**Shear modulus, density, minimum optical phonon frequency and mean nearest-neighbour distance for a set of crystals that contain tellurium**

Here we collect calculated shear modulus, density, minimum optical phonon frequency and mean nearest-neighbour distance for 13 crystals that contain tellurium. The calculations used MACE-MPA-0+D3(BJ) and were run in MACE.

\begin{tabular}{lrrrrr}
\hline
crystal & structure & shear modulus (GPa) & density (g/cm³) & min. optical phonon at Γ (cm⁻¹) & mean nearest-neighbour distance (Å) \\
\hline
In2TeSe & P6\_3mc & 11 & 5.54 & 13.63 & 2.75 \\
Ga4Te2SeS & Pm & 20 & 5.12 & 53.10 & 2.46 \\
CdHgTeSe & P3m1 & 12 & 6.67 & 23.74 & 2.71 \\
BiSbTe2 & P3m1 & 17 & 7.32 & 21.39 & 3.05 \\
Mo4Te2SeS5 & Cm & 30 & 6.09 & 62.95 & 2.47 \\
Mg2Ga2Te2S3 & P-3m1 & 18 & 4.19 & 28.43 & 2.43 \\
NbCu3Te2S2 & Cmm2 & 26 & 5.57 & 62.74 & 2.40 \\
NbAg3Te3Se & R3m & 12 & 5.99 & 16.78 & 2.62 \\
Ga2In6Te3Se5 & Pm & 13 & 5.47 & 15.70 & 2.65 \\
CdCu2GeTe4 & I-4 & 14 & 6.00 & 42.94 & 2.60 \\
ZnHgTeSe & R3m & 14 & 6.80 & 25.98 & 2.61 \\
Bi2Sb2Te3Se3 & Cm & 15 & 7.07 & 38.77 & 2.92 \\
Mg2Zn4Te3Se3 & P3m1 & 17 & 4.79 & 22.87 & 2.54 \\
\hline
\end{tabular}

The shear modulus and the minimum optical phonon frequency tend to go together in this table: a higher shear modulus usually comes with a higher minimum optical phonon frequency. The trend does not hold for BiSbTe2 and CdCu2GeTe4. The shear modulus is 17 GPa for BiSbTe2 and 14 GPa for CdCu2GeTe4, while the minimum optical phonon frequency is 21.39 cm⁻¹ and 42.94 cm⁻¹ respectively, so the minimum optical phonon frequency of BiSbTe2 is lower. Looking at the shear modulus column, the largest value is 30 GPa for Mo4Te2SeS5 and the smallest is 11 GPa for In2TeSe. The 4 crystals that contain sulfur have a mean shear modulus of 24 GPa, compared with 14 GPa for the others.